## Computed surface energy and work function for films that contain copper

For 17 films that contain copper, the surface energy and work function were calculated with PBEsol, using Quantum ESPRESSO 7.5, and are collected in the table.

| crystal | crystal structure | film | surface energy (J/m²) | work function (eV) |
|---|---|---|---|---|
| ZnCuO2(11-20) | P3m1 | 8.0 Å | 0.89 | 5.627 |
| CuSe2(100) | Pnnm | 7.4 Å | 0.58 | 5.000 |
| CoNi2Cu2(110) | I4/mmm | 5.2 Å | 2.39 | 4.894 |
| NiCu4(10-11) | R-3m | 8.6 Å | 2.08 | 4.715 |
| ZrCuSiP(100) | P4/nmm | 3.6 Å | 1.83 | 4.623 |
| Al4Cu(110) | I4/mmm | 6.0 Å | 1.21 | 4.534 |
| Al3Cu(010) | R-3m | 4.2 Å | 1.24 | 4.531 |
| NiCu5(010) | C2/m | 15.1 Å | 2.00 | 4.528 |
| CuAg3Sn2(010) | Immm | 8.4 Å | 0.88 | 4.435 |
| CuSn(10-10) | NiAs type | 14.3 Å | 0.97 | 4.396 |
| CuAg(11-20) | P3m1 | 5.5 Å | 1.32 | 4.367 |
| Al4CuRu(101) | P4/mmm | 10.0 Å | 1.34 | 4.333 |
| AlCu(100) | C2/m | 10.8 Å | 1.75 | 4.125 |
| TiNbCu2(100) | P2/m | 9.6 Å | 2.37 | 3.890 |
| LiBeCuIr(110) | F-43m | 3.9 Å | 1.46 | 3.872 |
| LaAl3Cu(100) | I4mm | 6.4 Å | 1.45 | 3.861 |
| SrZnCuGe2(100) | I-4m2 | 4.2 Å | 0.99 | 3.678 |

Across the table, the surface energy shows no clear dependence on the work function. At the top of the range in surface energy stands CoNi2Cu2(110) with 2.39 J/m². At the bottom stands CuSe2(100) with 0.58 J/m².